Computed maximum shift of a host atom, outward shift of the neighbours and defect formation energy of point defects in crystals that contain arsenic

For 15 point defects in crystals that contain arsenic I ran SevenNet-l3i5 calculations in SevenNet. The table gives the resulting maximum shift of a host atom, outward shift of the neighbours and defect formation energy.

```
crystal	crystal structure	defect	max. shift of a host atom (Å)	mean outward shift of neighbours (Å)	defect formation energy (eV)
Mn2Cu2SbAs	P4mm	As vacancy, cell of 23 atoms	2.2	-0.262	1.3
Al2GaIn3As6	P3m1	Al vacancy (site 2 of 2), cell of 35 atoms	1.9	-0.542	2.6
In2AsP	Pmm2	As vacancy (site 3 of 3), cell of 23 atoms	0.9	-0.275	2.2
Al4AsP3	Amm2	P vacancy (site 2 of 2), cell of 31 atoms	0.4	-0.194	4.1
AlGaIn4As6	Cm	In vacancy (site 2 of 2), cell of 35 atoms	0.4	-0.323	1.8
RbZn4As3	P4/mmm	Zn vacancy, cell of 31 atoms	0.3	-0.006	0.9
Al3Sb2As	P3m1	Al vacancy (site 3 of 6), cell of 47 atoms	0.3	-0.272	1.5
Al5GaAs6	Pmm2	Al vacancy (site 2 of 3), cell of 23 atoms	0.3	-0.252	2.6
BaSrCd4As4	P-3m1	Ba-on-Cd antisite (site 1 of 2), cell of 30 atoms	0.3	0.242	-0.5
SrCd2As2	P-3m1	Cd vacancy, +1.2% biaxial strain in the (0001) plane, cell of 29 atoms	0.2	0.027	1.3
Al2Ga3In2As7	Cm	In-on-Al antisite (site 2 of 2), cell of 28 atoms	0.2	0.148	0.5
Ga3InSb2As2	Amm2	As-on-Sb antisite (next to 4 Ga), cell of 32 atoms	0.1	-0.124	-0.3
InPt5As	P4/mmm	Pt-on-As antisite, cell of 28 atoms	0.1	0.076	1.7
Al3Ga5As8	P3m1	As-on-Al antisite (site 3 of 3), cell of 48 atoms	0.1	0.042	1.4
AlGa2As3	P3m1	Al-on-Ga antisite (site 2 of 2), cell of 24 atoms	0.0	-0.008	-0.3
```

A larger outward shift of the neighbours tends to go with a smaller maximum shift of a host atom, though not in every case. The Ba-on-Cd antisite in BaSrCd4As4 and the Al-on-Ga antisite in AlGa2As3 go against this. The Ba-on-Cd antisite in BaSrCd4As4 has the larger outward shift of the neighbours (0.242 Å against -0.008 Å), yet its maximum shift of a host atom is larger: 0.3 Å against 0.0 Å. The outward shift of the neighbours ranges from -0.542 Å for the Al vacancy in Al2GaIn3As6 to 0.242 Å for the Ba-on-Cd antisite in BaSrCd4As4. The defects are neutral, and their energies are for atoms exchanged with the pure elements.